## The band gap and ionisation energy of films that contain lithium, as calculated

Here are 6 films that contain lithium with their band gap and ionisation energy, calculated with r2SCAN+D3(BJ)-ATM using the unnamed code.

```
crystal,crystal structure,film,band gap (eV),ionisation energy (eV)
Li2MgZrO4(100),I-4m2,10.5 Å,3.59,5.43
Na5LiC6(010),Imm2,12.1 Å,3.72,4.89
LiTaO3(11-20),R3c,10.4 Å,4.01,7.24
Li2O(311),antifluorite,13.8 Å,3.10,4.32
Na2LiRh3O6(010),C2/m,9.4 Å,0.18,3.63
Li2TiF6(001),P4_2/mnm,4.5 Å,5.26,8.89
```

Where the ionisation energy is higher, the band gap tends to be larger too. Against this, Li2MgZrO4(100) has a higher ionisation energy than Na5LiC6(010) (5.43 eV against 4.89 eV), while its band gap is smaller: 3.59 eV against 3.72 eV. The largest band gap belongs to Li2TiF6(001) (5.26 eV), while Na2LiRh3O6(010) has the smallest (0.18 eV).